Calculated effective electron mass and volume per atom for a set of crystals of space group Pm that contain oxygen

We report the effective electron mass and volume per atom of 9 crystals of space group Pm that contain oxygen. All values were obtained from PBEsol calculations performed with VASP.

```json
[
  {"crystal": "Y2Ti4AgAuO12", "electron mass (mₑ)": 6.108, "volume per atom (Å³)": 11.523},
  {"crystal": "Mg3Zn5O8", "electron mass (mₑ)": 0.236, "volume per atom (Å³)": 11.857},
  {"crystal": "Mg2Zn4GaIn3O12", "electron mass (mₑ)": 0.174, "volume per atom (Å³)": 12.378},
  {"crystal": "LaLuSc2O6", "electron mass (mₑ)": 1.330, "volume per atom (Å³)": 12.725},
  {"crystal": "Mg2Zn3Cd3O8", "electron mass (mₑ)": 0.131, "volume per atom (Å³)": 13.380},
  {"crystal": "Mg2Ge5SnO8", "electron mass (mₑ)": 0.481, "volume per atom (Å³)": 13.417},
  {"crystal": "BaSn2PbO6", "electron mass (mₑ)": 0.220, "volume per atom (Å³)": 13.970},
  {"crystal": "Bi4IBr3O4", "electron mass (mₑ)": 0.555, "volume per atom (Å³)": 22.297},
  {"crystal": "Rb2SeS2N2O3", "electron mass (mₑ)": 1.193, "volume per atom (Å³)": 22.741}
]
```

The volume per atom and the effective electron mass do not appear to be correlated in any systematic way for these crystals. The largest effective electron mass in the table, 6.108 mₑ, belongs to Y2Ti4AgAuO12, and the smallest, 0.131 mₑ, to Mg2Zn3Cd3O8. Averaged over the 4 crystals that contain magnesium, the effective electron mass is 0.256 mₑ. The other crystals average 1.881 mₑ.